Point defects in crystals that contain selenium: change in volume per atom, density of states near the Fermi level and distance to the site's neighbours

Listed below are 10 point defects in crystals that contain selenium together with their change in volume per atom, density of states near the Fermi level and distance to the site's neighbours. All values were calculated with PBE+D3(BJ) using VASP.

| crystal | crystal structure | defect | change in volume (%) | DOS within 0.4 eV of the Fermi level (states/eV per atom) | mean distance to neighbours (Å) |
|---|---|---|---|---|---|
| TaMoSe3S | P3m1 | 8.33% Cl, +1% biaxial strain in the (0001) plane | 0.38 | 0.28 | 2.576 |
| Hf4Te3Se5 | Cm | 20% P | -3.83 | 0.30 | 2.561 |
| TiSe2 | CdI2 type | 12.5% P | -2.88 | 0.31 | 2.430 |
| Pt2Te2SeS | P3m1 | I-doped, cell of 24 atoms | 4.49 | 0.35 | 2.760 |
| TaSe2 | CdI2 type | 5.56% P, −3% biaxial strain in the (0001) plane | -0.63 | 0.40 | 2.460 |
| Sn2TeSeS2 | P3m1 | 25% As | -0.94 | 0.41 | 2.752 |
| ScVSe2S2 | P3m1 | Br-doped, cell of 24 atoms | 1.69 | 0.48 | 2.579 |
| HfTaSe4 | P-6m2 | Br-doped, cell of 24 atoms | 0.28 | 0.55 | 2.765 |
| TaNb3Se4S4 | P3m1 | 25% N | -4.13 | 0.56 | 2.084 |
| TiMoSe4 | P-6m2 | Sc-doped, cell of 24 atoms | 2.46 | 0.56 | 2.634 |

In general, the distance to the site's neighbours is larger where the change in volume per atom is larger. TaMoSe3S with 8.33% Cl and Sn2TeSeS2 with 25% As go against this. Although the change in volume per atom of TaMoSe3S with 8.33% Cl (0.38 %) is larger than that of Sn2TeSeS2 with 25% As (-0.94 %), a smaller distance to the site's neighbours is obtained for TaMoSe3S with 8.33% Cl: 2.576 Å against 2.752 Å.

Another exception is given by Sc-doped TiMoSe4 and Br-doped HfTaSe4. The larger change in volume per atom is found for Sc-doped TiMoSe4 (2.46 % against 0.28 %), but its distance to the site's neighbours of 2.634 Å is smaller than the 2.765 Å of Br-doped HfTaSe4. For I-doped Pt2Te2SeS, a change in volume per atom of 4.49 % is calculated, which is the largest in the table. The smallest change in volume per atom is that of TaNb3Se4S4 with 25% N, -4.13 %.